For 20 crystals of three elements, the minimum direct gaps were calculated with LDA using PySCF, and the results are collected below. The geometries come from a prior relaxation with PBEsol. The mean atomic mass is not a calculated result but follows from the chemical formula.

\begin{tabular}{lrrr}
\hline
crystal & structure & minimum direct gap (eV) & mean atomic mass (u) \\
\hline
Cd3HgTe4 & Cm & 0.213 & 131 \\
YNiBi & half-Heusler & 0.900 & 119 \\
CsPbBr3 & cubic perovskite & 1.498 & 116 \\
La2TeS2 & P-3m1 & 2.001 & 94 \\
Ba2PCl & R-3m & 1.232 & 85 \\
Ge2SeS & Cm & 0.271 & 64 \\
Al2SbAs & R3m & 0.400 & 63 \\
Si3Ge4Sn & P-43m & 0.368 & 62 \\
TiNiGe & half-Heusler & 1.337 & 60 \\
Ca2PI & R-3m & 1.817 & 60 \\
LuNbO4 & P-4m2 & 1.927 & 55 \\
BaZrO3 & cubic perovskite & 3.259 & 55 \\
Zn4SeS3 & P3m1 & 1.366 & 55 \\
ScTaO4 & P-4m2 & 3.273 & 48 \\
SrTiO3 & R3c & 2.033 & 37 \\
ZrSiC2 & R3m & 0.942 & 36 \\
CuScO2 & P6\_3/mmc & 2.311 & 35 \\
TiGeO3 & cubic perovskite & 2.041 & 34 \\
LiScS2 & R-3m & 2.328 & 29 \\
CaHF & half-Heusler & 4.903 & 20 \\
\hline
\end{tabular}

Crystals with a larger minimum direct gap tend to have a lower mean atomic mass. Compared with ZrSiC2, La2TeS2 has a larger minimum direct gap (2.001 eV versus 0.942 eV) and yet a higher mean atomic mass (94 u versus 36 u).